Below are 7 sheets that contain selenium, each with its effective hole mass and band gap as calculated with rev-vdW-DF2 in VASP. The crystal structures come from a prior relaxation with PBE+D3(BJ).

```
crystal           form  hole mass (mₑ)  band gap (eV)
HfSe2         4 layers             0.2           0.32
ZrSeS         2 layers             0.2           0.49
Sn4Se5S3      2 layers             0.3           0.69
W2SeS3    single layer             0.4           1.82
WMoTeSe3  single layer             0.6           1.34
MoSeS     single layer             0.6           1.68
InSe      single layer             3.8           1.55
```

Among the 4 crystals that contain sulfur, the mean effective hole mass is 0.4 mₑ, against 1.5 mₑ for all other entries. In general, the band gap rises with the effective hole mass, although not in every case. The tendency does not hold between InSe and W2SeS3: the effective hole mass is 3.8 mₑ for InSe and 0.4 mₑ for W2SeS3, but the band gap is 1.55 eV for InSe and 1.82 eV for W2SeS3, so InSe has the smaller band gap.